Here we look at 12 films that contain tin. The table shows their surface energy and mean nearest-neighbour distance. We calculated these values with SevenNet-l3i5, using SevenNet 0.13.0.

```
crystal         crystal structure    film  surface energy (J/m²)  mean nearest-neighbour distance (Å)
CuAuSn2(001)                 Pnnm   8.6 Å                  0.554                                2.692
SnGeSiC(11-20)               P3m1   3.7 Å                  0.809                                2.014
GeSnO4(001)                I4_1/a   5.5 Å                  0.517                                1.852
AuSn4(110)                   Ccce   8.7 Å                  0.232                                2.852
HfSnS4(110)                I4_1/a   8.8 Å                  0.241                                2.471
SnO2(100)                    I4/m  10.8 Å                  0.738                                2.064
NiPtSn2(010)                 Pnnm  14.2 Å                  0.743                                2.634
CoSn(10-10)                P6/mmm  10.5 Å                  1.188                                2.569
Mn2FeSn(100)                 Ama2   6.3 Å                  1.110                                2.461
SnPbTe2(110)               P4/mmm   6.4 Å                  0.114                                3.002
SnPbSe2(11-20)               R-3m   4.3 Å                  0.136                                2.785
PbSnS2(110)                P4/mmm   8.8 Å                  0.215                                2.873
```

The mean nearest-neighbour distance and the surface energy tend to move in opposite directions. Where the mean nearest-neighbour distance is larger, the surface energy is usually lower. A few crystals may not follow this. Take CoSn(10-10) and GeSnO4(001) as a counterexample. Their mean nearest-neighbour distance values are 2.569 Å and 1.852 Å. Their surface energy values are 1.188 J/m² and 0.517 J/m². So CoSn(10-10) has the larger mean nearest-neighbour distance, but its surface energy is higher. Look at HfSnS4(110) and Mn2FeSn(100). They nearly share the same mean nearest-neighbour distance: 2.471 Å against 2.461 Å. But the surface energy of HfSnS4(110) is 0.241 J/m², while that of Mn2FeSn(100) is 1.110 J/m². Which crystal has the largest mean nearest-neighbour distance? The answer is SnPbTe2(110), with 3.002 Å. The smallest mean nearest-neighbour distance is found for GeSnO4(001), with 1.852 Å.